## Point defects in crystals that contain lanthanum compared by density of states near the Fermi level, distance to the site's neighbours and change in volume per atom

The table below lists the calculated density of states near the Fermi level, distance to the site's neighbours and change in volume per atom of 20 point defects in crystals that contain lanthanum. All values were obtained with r2SCAN in the unnamed plane-wave code.

```
crystal     crystal structure                                             defect  DOS within 0.4 eV of the Fermi level (states/eV per atom)  mean distance to neighbours (Å)  change in volume (%)
LaTiO3                   Pnma                                            4.17% F                                                       0.50                            2.141                   0.8
LaNiO3                   R-3c                         Br-doped, cell of 40 atoms                                                       0.11                            2.230                   5.0
La2BiO2                I4/mmm                          N-doped, cell of 25 atoms                                                       0.17                            2.323                   1.9
LaCu2Ge2               I4/mmm                                             10% Si                                                       0.26                            2.397                  −0.6
La2FeCoSi2              P-4m2                         Ga-doped, cell of 24 atoms                                                       0.57                            2.422                   0.5
Sr3LaSi8                  R32                         Ge-doped, cell of 24 atoms                                                       0.33                            2.463                   0.6
LaPd2As2               I4/mmm                         Cu-doped, cell of 25 atoms                                                       0.31                            2.485                  −0.5
LaRu3Si2               P6/mmm                                           16.7% Ga                                                       0.74                            2.585                   0.6
LaNi2             cubic Laves                         Zn-doped, cell of 24 atoms                                                       0.67                            2.586                   1.5
La3GaO                  Pm-3m                         Cl-doped, cell of 40 atoms                                                       0.69                            2.679                   3.1
LaNiAuSn2                Cmme                         Sb-doped, cell of 30 atoms                                                       0.39                            2.761                   0.1
LaInCu2               Heusler                         Pd-doped, cell of 32 atoms                                                       0.44                            2.992                   0.5
La7Ni3                 P6_3mc                                           8.33% Pd                                                       1.03                            3.020                   0.7
La2GaIn                P4/mmm                         Cu-doped, cell of 32 atoms                                                       0.64                            3.227                  −0.4
La2Zn17                  R-3m                         Zr-doped, cell of 38 atoms                                                       0.23                            3.239                  −2.6
LaZn                CsCl type                         Sr-doped, cell of 32 atoms                                                       0.91                            3.306                   0.5
La5Pb3               P6_3/mcm                                           8.33% Cd                                                       0.95                            3.604                  −0.2
LaHg                   P4/mmm      25% Cd, +3% biaxial strain in the (001) plane                                                       1.09                            3.617                   0.7
La                        hcp  2.78% Y, +0.8% biaxial strain in the (0001) plane                                                       1.67                            3.706                  −0.2
LaY                      P3m1                                            7.14% K                                                       1.43                            3.842                   1.7
```

The spread in density of states near the Fermi level is bounded by Br-doped LaNiO3, at 0.11 states/eV per atom, and La with 2.78% Y, at 1.67 states/eV per atom. Read row by row, the table suggests that the density of states near the Fermi level mostly follows the distance to the site's neighbours upward. The tendency does not hold everywhere. For Zr-doped La2Zn17, the distance to the site's neighbours is 3.239 Å, above the 2.422 Å of Ga-doped La2FeCoSi2, but the density of states near the Fermi level of Zr-doped La2Zn17, 0.23 states/eV per atom, is lower than that of Ga-doped La2FeCoSi2, 0.57 states/eV per atom.